Minimum optical phonon frequency and Young's modulus computed for crystals of space group Pm that contain carbon

For 12 crystals of space group Pm that contain carbon, the table gives the minimum optical phonon frequency and Young's modulus as calculated in UPET 0.3.1 at the PET-OMat-S level.

```
crystal,min. optical phonon at Γ (cm⁻¹),Young's modulus (GPa)
Nb2W3C2N3,156,573.3
Fe2Co2BC,145,205.1
CrW3CN3,137,412.6
TiTa2Nb3C6,102,425.4
TiSiC2,95,175.0
ZrHfCN,92,392.4
Si3GeC2,88,222.9
Si5Sn2C,68,108.7
Si3Ge2PbC2,32,91.9
GePb3C2,31,77.7
Si3Pb5C4,30,38.0
Ti4GeSn2C,26,37.6
```

There is a tendency for the minimum optical phonon frequency to be higher when the Young's modulus is higher. TiTa2Nb3C6 and Fe2Co2BC run counter to this tendency. The Young's modulus of TiTa2Nb3C6 (425.4 GPa) exceeds that of Fe2Co2BC (205.1 GPa), whereas the minimum optical phonon frequency of TiTa2Nb3C6 (102 cm⁻¹) is lower than that of Fe2Co2BC (145 cm⁻¹). Si3GeC2 is another exception: it has the higher Young's modulus (222.9 GPa against 175.0 GPa for TiSiC2), yet its minimum optical phonon frequency is lower (88 cm⁻¹ against 95 cm⁻¹). The mean minimum optical phonon frequency is 31 cm⁻¹ among the 3 crystals that contain lead and 101 cm⁻¹ among the rest.

The calculations do not tell us if every crystal here can be made. Some of them have not been made and exist only on paper.